## Table of refractive index, lattice parameter a and Young's modulus for crystals of space group I-42m

Calculated with PBE in VASP: refractive index, lattice parameter a and Young's modulus for 6 crystals of space group I-42m.

```
crystal      long-wavelength refractive index  a (Å)  Young's modulus (GPa)
K2Li2HfTiN4                             2.304   5.18                     67
Mg2ZnCdS4                               2.219   5.71                     58
LaLuAl2O6                               2.121   5.29                    291
KLi2PS4                                 2.010   6.51                     41
KNa2PS4                                 1.881   7.08                     25
Cs3NbO8                                 1.685   7.52                     26
```

- Crystals with a larger lattice parameter a mostly have a lower refractive index, with some exceptions.
- One exception: the lattice parameter a of Mg2ZnCdS4 is larger than that of LaLuAl2O6, 5.71 Å against 5.29 Å, yet its refractive index, 2.219, is higher than 2.121.
- The refractive index of K2Li2HfTiN4, 2.304, is the highest in the table. That of Cs3NbO8, 1.685, is the lowest.